## Minimum direct gaps for a set of crystals that contain indium

The following values of the minimum direct gaps refer to 7 crystals that contain indium and were obtained from HSEsol calculations performed with the unnamed code. All structures used here were previously relaxed with PBEsol. The mean atomic mass in the table is not a result of the calculations but follows directly from the chemical formula.

```
crystal          minimum direct gap (eV)  mean atomic mass (u)
YGa2InN4 (P3m1)                      1.8                    50
InAgO2 (R-3m)                        2.5                    64
Sc2AlIn2N5 (Cm)                      3.1                    42
Ga2InN3 (P-3m1)                      2.5                    49
Al2InSb2As (Cm)                      1.2                    81
Al2GaInN4 (I-4)                      3.3                    37
InNi2AsO6 (R3)                       2.6                    40
```

Crystals with a larger minimum direct gap tend, on the whole, to have a lower mean atomic mass. An exception is InAgO2 compared with YGa2InN4: its minimum direct gap is larger, 2.5 eV against 1.8 eV, yet its mean atomic mass, 64 u, is higher than the 50 u of YGa2InN4.